**Computed Debye temperature, bulk modulus, density and volume per atom, crystals of space group Imma**

For 9 crystals of space group Imma, the table gives the Debye temperature, bulk modulus, density and volume per atom as calculated with PET-OMat-S in UPET 0.3.1.

| crystal | elastic Debye temperature (K) | bulk modulus (GPa) | density (g/cm³) | volume per atom (Å³) |
|---|---|---|---|---|
| ZnSnH6 | 351 | 23.57 | 2.65 | 14.87 |
| ZnSiH6 | 446 | 24.81 | 1.71 | 12.06 |
| ZnGeH6 | 389 | 27.03 | 2.33 | 12.82 |
| Li2PtP2O7 | 356 | 34.68 | 4.07 | 13.03 |
| SrTiMnSe4 | 226 | 45.58 | 4.55 | 26.41 |
| ScFeRh | 368 | 109.38 | 7.27 | 15.50 |
| AlCoCu | 411 | 136.50 | 6.54 | 12.65 |
| TaCo2O4 | 404 | 143.43 | 7.41 | 11.62 |
| VRu | 458 | 234.04 | 9.31 | 13.56 |

VRu shows the highest bulk modulus in the table, at 234.04 GPa, while ZnSnH6 has the lowest, at 23.57 GPa. The table shows a tendency for density and bulk modulus to rise together.

One departure is seen for ZnSnH6, whose density of 2.65 g/cm³ is higher than the 1.71 g/cm³ of ZnSiH6, while its bulk modulus of 23.57 GPa is lower than the 24.81 GPa of ZnSiH6. The series ZnSiH6 24.81 GPa, ZnGeH6 27.03 GPa, ZnSnH6 23.57 GPa replaces one element by the next one down its group, yet the bulk modulus follows no steady trend.